The table lists the band gaps of 14 crystals that contain aluminium, calculated with GLLB-SC in GPAW 26.7.0. All structures had been relaxed with r2SCAN first. Unlike the other columns, the mean atomic mass is fixed by the formula.

```
crystal	structure	band gap (eV)	mean atomic mass (u)
AlBN2	Cm	4.5	16.45
MgAl2C2	P-3m1	3.2	20.46
ScAlN2	R3m	5.5	24.99
GaAlN2	Pca2_1	4.8	31.18
Al3InN4	Pmm2	3.4	31.47
Al3InN4	Pm	3.6	31.47
Sr2AlSbO6	Fm-3m	4.9	42.00
InAlN2	I-42d	2.6	42.45
AlGa2InP4	P-42m	2.4	50.64
TiAl2Ru	F-43m	1.0	50.73
AlInP2	I-42d	2.9	50.94
ZrAl2Ru	F-43m	0.5	61.56
Al3InAs4	Pm	2.1	61.93
Al2Ga3Sb5	Imm2	1.1	87.19
```

The band gap is largest for ScAlN2, at 5.5 eV, and smallest for ZrAl2Ru, at 0.5 eV. In most pairs of crystals, the one with the larger band gap has the lower mean atomic mass. Sr2AlSbO6 goes against this: its band gap is larger than that of MgAl2C2 (4.9 eV against 3.2 eV), yet its mean atomic mass is higher (42.00 u against 20.46 u). The 6 crystals that contain nitrogen average 4.1 eV in band gap, the others 2.3 eV.